# Calculated net spin moments per atom of crystals of four elements

The table below gives the calculated net spin moments per atom of 6 crystals of four elements, obtained with revPBE in VASP. The geometries used here come from an earlier relaxation with PBE. The mean atomic mass column is derived from the formula and is not a result of the runs.

| crystal | structure | mean atomic mass (u) | net moment per atom (μB) |
|---|---|---|---|
| MnFe2NiB2 | Fmm2 | 41 | 1.009 |
| Fe2NiPdB2 | Fmm2 | 50 | 0.742 |
| Ba2LaIrO6 | R-3 | 70 | 0.200 |
| ZrHfVN3 | P-3m1 | 60 | 0.138 |
| Ta3Ir4MoSi4 | Pm | 127 | 0.058 |
| Ba2MoPbO6 | P4/mmm | 67 | 0.055 |

- At the top end, MnFe2NiB2 reaches a net spin moment per atom of 1.009 μB, and at the bottom end Ba2MoPbO6 has 0.055 μB.
- On the whole, the mean atomic mass is lower where the net spin moment per atom is larger.
- Not every pair fits. Ba2LaIrO6 has a net spin moment per atom of 0.200 μB and ZrHfVN3 one of 0.138 μB, yet the mean atomic mass of Ba2LaIrO6 (70 u) is higher than that of ZrHfVN3 (60 u).